Below are PBEsol values of effective hole mass, minimum direct gap and mean nearest-neighbour distance for 6 crystals that contain cadmium, obtained with VASP.

| crystal | structure | hole mass (mₑ) | minimum direct gap (eV) | mean nearest-neighbour distance (Å) |
|---|---|---|---|---|
| Be4CdSe3S2 | I-4m2 | 0.71 | 2.041 | 2.21 |
| CdTiO3 | Imma | 1.68 | 2.003 | 2.00 |
| ZnCd5S6 | R3 | 0.33 | 1.186 | 2.44 |
| Zn3Cd2Te5 | R3m | 0.19 | 0.762 | 2.67 |
| MgZnCdO3 | Imm2 | 0.54 | 0.713 | 2.02 |
| ZnCd3Te4 | P3m1 | 0.17 | 0.657 | 2.74 |

Extremes of minimum direct gap: Be4CdSe3S2 at 2.041 eV and ZnCd3Te4 at 0.657 eV. A larger effective hole mass tends to go with a larger minimum direct gap. The trend does not hold for CdTiO3 and Be4CdSe3S2: with a larger effective hole mass (1.68 mₑ against 0.71 mₑ), CdTiO3 has a smaller minimum direct gap (2.003 eV against 2.041 eV).